Calculated maximum zone-centre phonon frequency without LO shift, shear modulus, volume per atom and density for crystals that contain tungsten

The table below lists the maximum zone-centre phonon frequency without LO shift, shear modulus, volume per atom and density of 8 crystals that contain tungsten, which I calculated with MACE-MPA-0+D3(BJ) in MACE 0.3.16.

```
crystal	max. phonon at Γ, no LO shift (cm⁻¹)	shear modulus (GPa)	volume per atom (Å³)	density (g/cm³)
KNbWO6 (Imma)	938	74.59	15.790	4.812
W2Mo2SeS7 (Cm)	462	45.79	18.229	6.551
W4MoS10 (Cm)	458	39.21	17.640	7.229
W2MoSe2S4 (Cm)	431	48.07	18.472	7.489
NbReWS6 (Cm)	409	30.44	18.181	6.650
Cu2WSe2S2 (Fmm2)	403	22.21	22.078	5.727
WMoTeSe3 (P2/m)	309	31.61	21.703	8.216
W2TeSe3 (C2/m)	278	33.15	21.826	9.284
```

I find the highest shear modulus for KNbWO6, 74.59 GPa, and the lowest shear modulus for Cu2WSe2S2, 22.21 GPa. I see a tendency for the shear modulus to follow the maximum zone-centre phonon frequency without LO shift: where the maximum zone-centre phonon frequency without LO shift is higher, the shear modulus is mostly higher too. Not every crystal fits. Compared with W2TeSe3, NbReWS6 has a higher maximum zone-centre phonon frequency without LO shift (409 cm⁻¹ versus 278 cm⁻¹) but a lower shear modulus (30.44 GPa versus 33.15 GPa).